For 8 sheets that contain selenium, the effective electron mass, ionisation energy and electron affinity were computed at the LDA level with GPAW 26.7.0. The table gives the results. All crystals entered the calculations in structures previously relaxed with r2SCAN.

```
crystal	electron mass (mₑ)	ionisation energy (eV)	electron affinity (eV)
ZrHfSn2Se8	0.5	6.08	5.5
AlGa3In4Se2S6	0.2	6.34	4.6
Mo2SeS3	0.5	6.02	4.5
MoSeS	0.5	5.87	4.4
WMoSe2S2	0.4	5.76	4.2
MoTeSe	0.6	5.30	4.2
Mo2TeSe2S	0.5	5.48	4.1
WMoSe4	0.4	5.52	4.1
```

No crystal in the table exceeds the ionisation energy of AlGa3In4Se2S6, and none falls below that of MoTeSe. In most pairs of crystals, the one with the higher ionisation energy also has the larger electron affinity. An exception appears between WMoSe4 (ionisation energy 5.52 eV, electron affinity 4.1 eV) and MoTeSe (ionisation energy 5.30 eV, electron affinity 4.2 eV). The ionisation energy is higher for WMoSe4, but its electron affinity is smaller.